### Calculated electron affinity and surface energy across films with (100) faces

Listed below are 7 films with (100) faces with their electron affinity and surface energy, all calculated with r2SCAN in the unnamed code.

| crystal | crystal structure | film | electron affinity (eV) | surface energy (J/m²) |
|---|---|---|---|---|
| TiO2(100) | P4_2/mnm | 9.2 Å | 5.2 | 0.9 |
| TaVO5(100) | Pmn2_1 | 9.4 Å | 4.9 | 0.7 |
| CdSn4Se5(100) | I4/m | 14.0 Å | 3.8 | 0.3 |
| AlGa2N3(100) | Imm2 | 9.5 Å | 3.5 | 2.2 |
| ZrTiO4(100) | Pmn2_1 | 3.9 Å | 3.2 | 0.5 |
| Sr2MgSb2(100) | Cmc2_1 | 9.5 Å | 2.9 | 0.8 |
| SrCaSb(100) | I4/mmm | 4.8 Å | 2.1 | 0.6 |

Here, surface energy and electron affinity show no consistent connection. Values of surface energy range from 0.3 J/m² for CdSn4Se5(100) up to 2.2 J/m² for AlGa2N3(100).